The table below contains 12 point defects in crystals that contain silicon, together with their distance to the site's neighbours, substitution energy and change in volume per atom as calculated in UPET with PET-MAD-S 1.6.

```
crystal    crystal structure                                                               defect  mean distance to neighbours (Å)  substitution energy (eV)  change in volume (%)
Si3Sn                  P-4m2                                           Al-doped, cell of 32 atoms                           2.4459                    −0.072                −0.981
HfNi2Si2              I4/mmm                                           Sn-doped, cell of 25 atoms                           2.4506                     2.156                 3.662
Si5Ge                   C2/m                                           Sn-doped, cell of 24 atoms                           2.5345                     0.642                 2.121
Cr3Si                  Pm-3n                                           Al-doped, cell of 32 atoms                           2.5362                     1.131                 0.819
Si3Ge4Sn3                 Cm                                            P-doped, cell of 30 atoms                           2.5617                    −0.092                 0.082
ZnSiBiAs                 R3m                                           Sn-doped, cell of 28 atoms                           2.5824                     1.661                 1.736
TiCoNiSi6               P3m1                                           Ge-doped, cell of 36 atoms                           2.5905                     0.569                 0.610
Ta5Si3                I4/mcm                                           As-doped, cell of 32 atoms                           2.6152                     0.708                 0.360
SiGe6                   R-3m                                           Sb-doped, cell of 42 atoms                           2.6372                     0.776                 1.520
ZrTiSi2               Pmn2_1                                           Ga-doped, cell of 32 atoms                           2.6899                     0.467                 0.575
Pd2Si                 I4/mmm  Cd-doped, +1.5% biaxial strain in the (001) plane, cell of 24 atoms                           2.7610                     2.142                 1.436
BaSi2              CdI2 type                                            K-doped, cell of 27 atoms                           3.3264                     1.089                −0.070
```

The largest distance to the site's neighbours in the table belongs to K-doped BaSi2, at 3.3264 Å, and the smallest to Al-doped Si3Sn, at 2.4459 Å. In this set of crystals, the distance to the site's neighbours does not follow the change in volume per atom in any recognizable way.

Each defect is taken to be neutral, and its energy is referred to the pure elements as the source and sink of atoms.